**Calculated density, volume per atom and formation energy for crystals of space group P-3m1**

For 9 crystals of space group P-3m1 we calculated the density, volume per atom and formation energy with SevenNet-0, using SevenNet, and the results are collected in the table below.

| crystal | density (g/cm³) | volume per atom (Å³) | formation energy (eV/atom) |
|---|---|---|---|
| AlGa2F9 | 3.508 | 13.311 | -2.8720 |
| Ba2TiNbSe6 | 5.518 | 26.759 | -1.4238 |
| CsRb2Sn3Br9 | 3.777 | 40.420 | -1.3174 |
| TiMoN2 | 7.117 | 10.023 | -1.0385 |
| Al3Pt2 | 9.595 | 16.306 | -0.9873 |
| Hf2TiC3 | 10.316 | 11.828 | -0.9335 |
| HfCu2P2 | 7.932 | 15.389 | -0.6256 |
| AlCu3 | 7.200 | 12.547 | -0.0584 |
| WMo2 | 12.954 | 16.054 | -0.0234 |

The density tends to follow the formation energy, being higher for most crystals whose formation energy is higher. AlCu3 and Al3Pt2 go against this tendency: with a formation energy of -0.0584 eV/atom, AlCu3 exceeds Al3Pt2 (-0.9873 eV/atom) in this respect, yet its density, 7.200 g/cm³, is lower than that of Al3Pt2, 9.595 g/cm³. Across the table, the density ranges from 3.508 g/cm³ for AlGa2F9 to 12.954 g/cm³ for WMo2.